Table of minimum direct gaps for crystals that contain cadmium

I used GPAW 26.7.0 with r2SCAN to calculate the minimum direct gaps of 9 crystals that contain cadmium. The table collects the results. I had relaxed the crystal structures with rev-vdW-DF2 before these calculations. I did not calculate the mean atomic mass. It follows directly from the formula of each crystal.

```json
[
  {"crystal": "Ga2Cd2O5 (P-3m1)", "mean atomic mass (u)": 49.36, "minimum direct gap (eV)": 1.4},
  {"crystal": "Mg2CdSnO4 (Pm)", "mean atomic mass (u)": 42.97, "minimum direct gap (eV)": 1.1},
  {"crystal": "Cd4SeS3 (P4/mmm)", "mean atomic mass (u)": 78.10, "minimum direct gap (eV)": 1.3},
  {"crystal": "ZnCdSeS (P-6m2)", "mean atomic mass (u)": 72.21, "minimum direct gap (eV)": 0.6},
  {"crystal": "Cd2SeS (P4/nmm)", "mean atomic mass (u)": 83.96, "minimum direct gap (eV)": 1.1},
  {"crystal": "CdSn3S4 (P4mm)", "mean atomic mass (u)": 74.60, "minimum direct gap (eV)": 0.4},
  {"crystal": "CdSnTeSe (Pmn2_1)", "mean atomic mass (u)": 109.42, "minimum direct gap (eV)": 0.9},
  {"crystal": "CdPb2I6 (P3m1)", "mean atomic mass (u)": 143.13, "minimum direct gap (eV)": 2.6},
  {"crystal": "CdCl2 (R-3m)", "mean atomic mass (u)": 61.10, "minimum direct gap (eV)": 4.2}
]
```

Sorting the crystals by minimum direct gap does not bring their mean atomic mass into any recognisable order. In this table the largest minimum direct gap belongs to CdCl2, with 4.2 eV, and the smallest minimum direct gap to CdSn3S4, with 0.4 eV. Averaged over the 4 crystals that contain sulfur, the minimum direct gap is 0.9 eV. For the rest it is 2.0 eV.